Table of effective electron mass and band gap for crystals of three elements

The table lists the effective electron mass and band gap of 11 crystals of three elements, calculated with PBE+D3 in PySCF. The geometries used here come from an earlier relaxation with PBEsol.

\begin{tabular}{lrr}
\hline
crystal & electron mass (mₑ) & band gap (eV) \\
\hline
GaIn3P4 (P-43m) & 0.065 & 0.8 \\
Al2SbAs (P-4m2) & 0.146 & 0.8 \\
CsPbI3 (cubic perovskite) & 0.149 & 1.2 \\
CsPbBr3 (cubic perovskite) & 0.211 & 1.7 \\
GaB3P4 (P-43m) & 0.238 & 0.4 \\
CsPbCl3 (cubic perovskite) & 0.250 & 1.9 \\
Ga3BP4 (P-43m) & 0.285 & 1.2 \\
K4I3Cl (Im-3m) & 0.314 & 3.6 \\
LiInS2 (R3m) & 0.384 & 1.8 \\
CsK3Br4 (Pm-3m) & 0.388 & 4.2 \\
Cs3KBr4 (Pm-3m) & 0.394 & 4.4 \\
\hline
\end{tabular}

Of all entries, Cs3KBr4 has the largest band gap (4.4 eV) and GaB3P4 the smallest band gap (0.4 eV). Most crystals with a larger band gap also show a larger effective electron mass. The tendency does not hold for CsPbI3 and GaB3P4. Although CsPbI3 has a larger band gap, 1.2 eV against 0.4 eV, its effective electron mass of 0.149 mₑ is smaller than the 0.238 mₑ of GaB3P4. The band gap drops steadily along CsPbCl3 1.9 eV, CsPbBr3 1.7 eV, CsPbI3 1.2 eV, where one element moves down its group.